The table lists density of states near the Fermi level and Fermi velocity for 7 crystals of four elements, calculated with PBE in VASP 6.6.1. Structures were relaxed beforehand with PBEsol. Mean atomic masses are fixed by the formulas and need no calculation. Such calculations say nothing about whether every one of these crystals can be made, and some have been described only on paper.

```
crystal  structure  DOS within 0.2 eV of the Fermi level (states/eV per atom)  mean atomic mass (u)  mean Fermi velocity (×10⁵ m/s)
TiMoCN      P4/mmm                                                       0.51                 42.46                            6.09
CdGeAsP        R3m                                                       0.35                 72.73                            3.82
CrCdTeS       P3m1                                                       0.55                 81.02                            3.44
TiRuCN      P4/mmm                                                       0.84                 43.74                            3.35
MnCrAsP       P3m1                                                       0.78                 53.21                            3.01
GaCuSeS       P3m1                                                       0.24                 61.08                            2.40
KTiSeO        Pmm2                                                       0.49                 45.48                            1.89
```

Of all entries, TiMoCN has the highest Fermi velocity (6.09 ×10⁵ m/s) and KTiSeO the lowest (1.89 ×10⁵ m/s). No clear link between Fermi velocity and density of states near the Fermi level appears here.